## Worked example: band gap, electron affinity and ionisation energy of films with (11-20) faces

Consider 14 films with (11-20) faces. For each of them, band gap, electron affinity and ionisation energy were calculated with PBE+D3(BJ), using GPAW 26.7.0, and the results are collected in the table. Before these calculations, all structures were relaxed with a different method, PBE.

\begin{tabular}{lrrrrr}
\hline
crystal & crystal structure & film & band gap (eV) & electron affinity (eV) & ionisation energy (eV) \\
\hline
AlGa2SbAs2(11-20) & P3m1 & 6.3 Å & 0.281 & 4.597 & 4.9 \\
SiPb(11-20) & wurtzite & 8.8 Å & 0.374 & 4.145 & 4.5 \\
GaAlP2(11-20) & R3m & 5.8 Å & 0.548 & 5.039 & 5.6 \\
GaBAs2(11-20) & R3m & 7.5 Å & 0.711 & 4.180 & 4.9 \\
Li4CdP2(11-20) & R-3m & 10.9 Å & 0.864 & 3.383 & 4.2 \\
In3As2P(11-20) & P3m1 & 8.6 Å & 1.005 & 3.924 & 4.9 \\
Ga2AsP(11-20) & R3m & 8.0 Å & 1.210 & 3.973 & 5.2 \\
CuCl(11-20) & wurtzite & 7.7 Å & 1.303 & 3.046 & 4.3 \\
ZnCdO2(11-20) & P3m1 & 3.4 Å & 1.528 & 4.342 & 5.9 \\
Cd3TeSeS(11-20) & P3m1 & 6.6 Å & 1.546 & 4.041 & 5.6 \\
CdTe(11-20) & wurtzite & 9.4 Å & 1.637 & 3.783 & 5.4 \\
Li4IN(11-20) & R-3m & 3.9 Å & 1.982 & 1.212 & 3.2 \\
AlBN2(11-20) & – & 7 Å, N at the surface & 2.459 & 2.506 & 5.0 \\
CaClF(11-20) & P6\_3/mmc & 5.9 Å & 4.763 & 1.897 & 6.7 \\
\hline
\end{tabular}

As a rule, though not without exceptions, a larger band gap goes with a smaller electron affinity in this table. Against the tendency, ZnCdO2(11-20) combines a larger band gap than Li4CdP2(11-20) (1.528 eV against 0.864 eV) with an electron affinity that is larger (4.342 eV against 3.383 eV). Turning to Cd3TeSeS(11-20) and In3As2P(11-20), we meet another exception. The band gap is larger for Cd3TeSeS(11-20) (1.546 eV) than for In3As2P(11-20) (1.005 eV), yet the electron affinity of Cd3TeSeS(11-20) is larger, at 4.041 eV compared with 3.924 eV for In3As2P(11-20). At the top of the range stands CaClF(11-20), with a band gap of 4.763 eV. At the bottom stands AlGa2SbAs2(11-20), with 0.281 eV.